Electron affinity and minimum direct gap computed for sheets that contain selenium

For 13 sheets that contain selenium, the electron affinity and minimum direct gap were calculated at the PBE level using CP2K 2026.2. The results are collected in the following table. The geometries used here come from an earlier relaxation with PBE+D3(BJ).

```
crystal,form,electron affinity (eV),minimum direct gap (eV)
WMoSe4,3 layers,3.934,1.23
Re3Te2Se2Br,2 layers,5.024,0.95
HfPt2Se6,2 layers,4.676,0.84
ZrHf3Se4S4,single layer,5.178,0.74
Ta2Se5,2 layers,5.436,0.77
W2Se3S,2 layers,3.791,1.41
HfSe2,4 layers,5.046,1.47
ZrSe3,single layer,4.950,0.52
Ta2GaBiSe8,single layer,5.188,0.51
WSeS,4 layers,3.561,1.74
ZrHfSe4,2 layers,5.219,0.34
WSe2,"turned 180°, Se over a hollow",3.496,1.69
ZrHf2SeS5,single layer,5.301,1.06
```

A larger minimum direct gap mostly goes with a smaller electron affinity in this table. The trend does not hold for every pair. ZrHf2SeS5 has the larger minimum direct gap (1.06 eV against 0.52 eV), yet its electron affinity is larger than that of ZrSe3 (5.301 eV against 4.950 eV). Another counterexample follows from the values for Ta2Se5 and Ta2GaBiSe8. The minimum direct gap is 0.77 eV for Ta2Se5 and 0.51 eV for Ta2GaBiSe8, and the electron affinity is 5.436 eV for Ta2Se5 and 5.188 eV for Ta2GaBiSe8, so Ta2Se5 has the larger minimum direct gap but its electron affinity is larger. The 4 crystals that contain tungsten have a mean minimum direct gap of 1.52 eV. The others have a mean of 0.80 eV.